Band gap and effective hole mass of crystals that contain germanium

For 6 crystals that contain germanium, we calculated the band gap and effective hole mass with optB86b-vdW in VASP, and the results are gathered in the table below. The crystal structures were not relaxed with the same method. That step had already been done with PBE. The mean atomic mass follows from the formula and does not depend on the calculations.

| crystal | structure | band gap (eV) | mean atomic mass (u) | hole mass (mₑ) |
|---|---|---|---|---|
| GeTe4C | Cc | 0.318 | 99.2 | 0.32 |
| GeSe4C | Cc | 1.178 | 66.8 | 0.99 |
| HfGeO4 | I4_1md | 1.766 | 52.5 | 1.78 |
| HfZn2GeO6 | R3 | 2.830 | 47.8 | 3.51 |
| Ge2SnO6 | C2 | 2.424 | 40.0 | 2.20 |
| Si9Ge3N16 | P1 | 3.771 | 24.8 | 1.50 |

There is a general tendency for the band gap to be larger in crystals whose effective hole mass is larger. Compare Ge2SnO6 with Si9Ge3N16. Although the effective hole mass of Ge2SnO6 (2.20 mₑ) is larger than that of Si9Ge3N16 (1.50 mₑ), the band gap of Ge2SnO6 (2.424 eV) is smaller than that of Si9Ge3N16 (3.771 eV). Averaged over the 3 crystals that contain oxygen, the effective hole mass is 2.50 mₑ, compared with 0.94 mₑ for the remaining crystals.